This table covers 15 crystals of space group P-43m. Listed are minimum direct gap and density, calculated at the GFN1-xTB level with tblite.

| crystal | minimum direct gap (eV) | density (g/cm³) |
|---|---|---|
| GaB3P4 | 0.161 | 3.209 |
| Si5Ge3 | 0.245 | 3.257 |
| Zr3HfSe8 | 0.476 | 6.332 |
| B4SbN3 | 1.103 | 4.946 |
| B4SbP3 | 1.570 | 4.098 |
| Ag3AuCl4 | 1.893 | 4.956 |
| Si3C5 | 1.980 | 3.103 |
| Cu3AgBr4 | 2.099 | 4.918 |
| Ge3C5 | 2.457 | 5.571 |
| CuAg3I4 | 2.650 | 5.422 |
| SiGe3C4 | 2.994 | 5.057 |
| LiAg3Cl4 | 3.066 | 3.981 |
| InB3N4 | 3.892 | 5.145 |
| SiC7 | 4.644 | 3.345 |
| AlB3N4 | 5.228 | 3.312 |

The data show no consistent pattern between minimum direct gap and density. At the top of the minimum direct gap range is AlB3N4 with 5.228 eV. At the bottom is GaB3P4 with 0.161 eV. Of the crystals, 3 contain nitrogen. Their minimum direct gap averages 3.408 eV, against 2.020 eV for the remainder.